**Point defects in crystals that contain cadmium and their calculated change in volume per atom and distance to the site's neighbours**

The change in volume per atom and distance to the site's neighbours of 12 point defects in crystals that contain cadmium, calculated at the SevenNet-0 level with SevenNet, are listed in the table.

| crystal | crystal structure | defect | change in volume (%) | mean distance to neighbours (Å) |
|---|---|---|---|---|
| Cd6Se5S | R3 | Au-doped, cell of 24 atoms | −1.00 | 2.5594 |
| Cd2Si2As3P | C2 | Au-doped, cell of 32 atoms | −0.97 | 2.5557 |
| Al2CdTe4 | I-4 | Li-doped, cell of 35 atoms | −0.64 | 2.8013 |
| MgCdO2 | P-4m2 | Al-doped, cell of 32 atoms | −0.56 | 1.8227 |
| MgZn2Cd3O6 | P3m1 | 25% Cu | −0.37 | 2.0245 |
| MgZn5Cd2O8 | P3m1 | Fe-doped, cell of 48 atoms | −0.01 | 1.9377 |
| ZnCd5SeS5 | P3m1 | In-doped, cell of 48 atoms | 0.21 | 2.5271 |
| MgZn4CdO6 | P3m1 | 5.56% N | 0.32 | 2.0201 |
| HgCdTe2 | R3m | In-doped, cell of 28 atoms | 0.34 | 2.8841 |
| In2CdO4 | spinel | F-doped, cell of 28 atoms | 1.62 | 2.4089 |
| CdCu2SnS4 | I-42m | 12.5% Mg | 1.89 | 2.4554 |
| ZnCd2TeSeS | Pmm2 | Cl-doped, cell of 24 atoms | 2.59 | 2.8642 |

The upper end of the change in volume per atom range is occupied by Cl-doped ZnCd2TeSeS (2.59 %) and the lower end by Au-doped Cd6Se5S (−1.00 %). A clear connection between change in volume per atom and distance to the site's neighbours cannot be established from these data.